The table lists density, band gap and mean nearest-neighbour distance for 10 crystals that contain gallium. All values were calculated with PBEsol in the unnamed code.

| crystal | density (g/cm³) | band gap (eV) | mean nearest-neighbour distance (Å) |
|---|---|---|---|
| Ga3AsP2 (Cmc2_1) | 4.58 | 1.0 | 2.367 |
| Ca3Ga8 (Immm) | 4.93 | 0.0 | 2.678 |
| AlGa2Sb4As (P-4m2) | 5.04 | 0.0 | 2.674 |
| AlGa6InN8 (Pm) | 5.95 | 1.5 | 1.941 |
| GaInTe3 (R32) | 6.37 | 0.0 | 2.830 |
| ZnGa2Ni (P-3m1) | 7.08 | 0.0 | 2.411 |
| VGa (Cmcm) | 7.30 | 0.0 | 2.506 |
| GaBiO3 (Pcca) | 7.85 | 1.8 | 1.922 |
| SrGa3Pt (I4mm) | 8.12 | 0.0 | 2.650 |
| ThGa2 (I4_1/amd) | 9.54 | 0.0 | 2.689 |

Crystals with a larger mean nearest-neighbour distance mostly have a smaller band gap. The mean nearest-neighbour distance is largest for GaInTe3 (2.830 Å) and smallest for GaBiO3 (1.922 Å).